# Lattice parameter a and maximum zone-centre phonon frequency without LO shift of crystals of space group P-4m2 that contain nitrogen

Below are the calculated lattice parameter a and maximum zone-centre phonon frequency without LO shift of 15 crystals of space group P-4m2 that contain nitrogen. The calculations used SevenNet-0 as implemented in SevenNet.

| crystal | a (Å) | max. phonon at Γ, no LO shift (cm⁻¹) |
|---|---|---|
| InBN2 | 2.948 | 802 |
| Cu2NF | 2.950 | 559 |
| GaInN2 | 3.378 | 589 |
| KMnCuN2 | 3.468 | 450 |
| YGaN2 | 3.543 | 510 |
| KVCuN2 | 3.563 | 389 |
| ScTaN2F2 | 3.573 | 629 |
| RbVCuN2 | 3.584 | 376 |
| CsVCuN2 | 3.605 | 370 |
| TaInN2F2 | 3.617 | 618 |
| LuTaN2F2 | 3.626 | 605 |
| RbGaCuN2 | 3.636 | 400 |
| YTaN2F2 | 3.649 | 604 |
| KNbCuN2 | 3.740 | 401 |
| RbInCuN2 | 3.882 | 464 |

Sorting the crystals by maximum zone-centre phonon frequency without LO shift does not bring any clear order into their lattice parameters a. Of all the entries, RbInCuN2 reaches the largest lattice parameter a and InBN2 the smallest, with 3.882 Å and 2.948 Å respectively. Within the series KVCuN2 3.563 Å, RbVCuN2 3.584 Å, CsVCuN2 3.605 Å, where one element is replaced by the next one down its group, the lattice parameter a increases every time.